## Calculated shear modulus and longitudinal speed of sound of crystals that contain germanium

The table below lists the shear modulus and longitudinal speed of sound of 11 crystals that contain germanium, as calculated with MACE-MPA-0 in MACE.

```
crystal             shear modulus (GPa)  longitudinal speed of sound (km/s)
BaGaGeH (P3m1)                    27.38                                 3.8
SiGeSnPb2C3 (Pmm2)                34.12                                 4.2
CoPd5Si2Ge (Pm)                   53.91                                 5.0
Ru3Ge (P6_3/mmc)                  58.97                                 5.6
ZrGeO4 (C2/m)                     25.39                                 5.9
ZnGeO3 (C2/m)                     46.56                                 6.0
Ti4Si3Ge (Fmmm)                   42.45                                 6.0
CoNiSiGe (P2_1)                   72.09                                 6.0
V6FeGe (Pm-3)                     81.32                                 6.1
Sc4Ga2Ge3O15 (Cc)                 58.83                                 7.1
WMo2Si5Ge (Cm)                   175.08                                 7.8
```

The lowest longitudinal speed of sound was calculated for BaGaGeH, 3.8 km/s, whereas WMo2Si5Ge reaches the highest longitudinal speed of sound in the set, 7.8 km/s. In general, the longitudinal speed of sound is higher where the shear modulus is higher. This does not hold for Ru3Ge compared with ZnGeO3. With a higher shear modulus, 58.97 GPa versus 46.56 GPa, Ru3Ge nonetheless has a lower longitudinal speed of sound, 5.6 km/s versus 6.0 km/s.